Calculated with PET-OMat-S in UPET 0.3.1, the estimated Vickers hardness, Poisson's ratio and elastic constant C13 of 11 crystals that contain aluminium are collected in the table below.

| crystal | estimated Vickers hardness (GPa) | Poisson's ratio | C13 (GPa) |
|---|---|---|---|
| AlIn2Sb3 (P3m1) | 3 | 0.289 | 21.4 |
| AlGaIn2Sb4 (R3m) | 3 | 0.281 | 22.6 |
| Al4GaSb2As3 (R3m) | 5 | 0.259 | 29.4 |
| Al5As4P (R3m) | 6 | 0.256 | 34.9 |
| Al4In2AsP5 (P3m1) | 6 | 0.267 | 35.7 |
| Al2Ga2InP5 (R3m) | 7 | 0.254 | 36.8 |
| AlGa2B2P5 (R3m) | 9 | 0.243 | 51.9 |
| AlB2Sb3 (I-4m2) | 5 | 0.304 | 53.6 |
| Al2Ga3InP6 (P-4m2) | 7 | 0.249 | 53.8 |
| GaAlN2 (R3m) | 17 | 0.237 | 71.8 |
| Al2Ga3InN6 (R3) | 15 | 0.243 | 79.4 |

Estimated Vickers hardness and Poisson's ratio tend to move in opposite directions here, with some exceptions. Against the tendency, AlB2Sb3 shows a higher estimated Vickers hardness than AlGaIn2Sb4 (5 GPa vs. 3 GPa), while its Poisson's ratio is higher (0.304 vs. 0.281). The highest Poisson's ratio in the table belongs to AlB2Sb3 (0.304), the lowest to GaAlN2 (0.237).